My calculations with LDA in CP2K gave the band gaps of the 9 crystals of space group Pm that contain selenium shown in the table. The crystal structures used here had already been relaxed with rev-vdW-DF2. The mean atomic mass follows from the formula of each crystal and was not obtained from the calculations.

```
crystal,band gap (eV),mean atomic mass (u)
Mo4Te7Se,0.641,113
MoTeSe,0.709,101
TiMo3Te4Se4,0.000,97
Mg2CdSn5Se8,0.648,87
Ge8Te4Se3S,0.310,85
Ge4Te2SeS,0.290,82
Sn4SeS3,0.625,81
Ge4TeSe2S,0.622,76
Ge8TeSe4S3,0.641,70
```

I found the largest band gap for MoTeSe, at 0.709 eV, while the smallest belongs to TiMo3Te4Se4, at 0.000 eV. I also checked whether the mean atomic mass depends on the band gap, but the values in the table show no clear link. Although the band gap of Mo4Te7Se (0.641 eV) hardly differs from that of Mg2CdSn5Se8 (0.648 eV), the mean atomic mass is 113 u in one case and 87 u in the other.